We look at 10 point defects in crystals that contain indium. The table gives their defect formation energy and outward shift of the neighbours. The values were calculated in UPET with PET-OMat-S.

| crystal | crystal structure | defect | defect formation energy (eV) | mean outward shift of neighbours (Å) |
|---|---|---|---|---|
| GaInAs2 | P-4m2 | As vacancy, cell of 31 atoms | 2.1 | 0.0 |
| In4As3P | R3m | As vacancy (site 3 of 3), cell of 31 atoms | 2.1 | -0.1 |
| Sc2InN3 | I4/mmm | Sc vacancy, cell of 29 atoms | 8.6 | 0.2 |
| Al2Ga2InSb5 | R3m | Sb vacancy (next to 1 Al and 3 In), cell of 29 atoms | 1.8 | -0.3 |
| InAg3 | P-3m1 | Ag-on-In antisite, cell of 36 atoms | -0.1 | 0.0 |
| Al4InAs2P3 | R3m | Al-on-P antisite (next to 3 Al and 1 In), cell of 40 atoms | 3.3 | 0.1 |
| Mg4InSb | R-3m | Sb-on-In antisite, cell of 24 atoms | -0.4 | 0.1 |
| AlIn3As4 | Pmm2 | Al-on-In antisite (site 1 of 2), cell of 32 atoms | -0.4 | -0.1 |
| Al2Ga2InN5 | R3m | In-on-Al antisite (site 2 of 2), cell of 30 atoms | 3.0 | 0.2 |
| Ga2InN3 | P3m1 | Ga vacancy (site 2 of 2), cell of 23 atoms | 6.5 | 0.3 |

Crystals with a larger outward shift of the neighbours mostly have a higher defect formation energy as well. The trend fails for the Sb-on-In antisite in Mg4InSb and the As vacancy in In4As3P. Their outward shift of the neighbours values are 0.1 Å and -0.1 Å. Their defect formation energy values are -0.4 eV and 2.1 eV. The defect formation energy of the Sb-on-In antisite in Mg4InSb is lower, although its outward shift of the neighbours is larger. Split the table in two. The 3 crystals that contain nitrogen have a mean outward shift of the neighbours of 0.2 Å. The rest have 0.0 Å.